All entries are calculated values: the maximum gap near the Fermi level and change in volume per atom of 7 point defects in crystals that contain nitrogen, computed with r2SCAN+D3(BJ)-ATM using the unnamed plane-wave code.

\begin{tabular}{lrrrr}
\hline
crystal & crystal structure & defect & max. gap near the Fermi level (eV) & change in volume (\%) \\
\hline
SiN2 & Pa-3 & Na-doped, cell of 48 atoms & 5.151 & 2.6 \\
AlN & wurtzite & Cl-doped, cell of 72 atoms & 4.479 & 2.4 \\
Si2N2O & Cmc2\_1 & H-doped, cell of 60 atoms & 3.140 & 0.8 \\
GaN & wurtzite & 4.17\% Re & 2.493 & 0.9 \\
ScGa2N3 & P6\_3mc & 6.25\% Cd & 2.227 & 1.5 \\
YAl3In2N6 & P3m1 & C-doped, cell of 48 atoms & 1.319 & 0.5 \\
GaInN2 & Cm & Ge-doped, cell of 36 atoms & 0.675 & 0.6 \\
\hline
\end{tabular}

With 2.6 %, Na-doped SiN2 has the largest change in volume per atom of all entries, whereas the change in volume per atom of C-doped YAl3In2N6, 0.5 %, is the smallest. Change in volume per atom and maximum gap near the Fermi level are positively correlated in this set: crystals whose change in volume per atom is larger mostly have a larger maximum gap near the Fermi level. The trend does not hold for ScGa2N3 with 6.25% Cd and H-doped Si2N2O. Although the change in volume per atom of ScGa2N3 with 6.25% Cd, 1.5 %, is larger than that of H-doped Si2N2O, 0.8 %, the maximum gap near the Fermi level of ScGa2N3 with 6.25% Cd (2.227 eV) is smaller than that of H-doped Si2N2O (3.140 eV).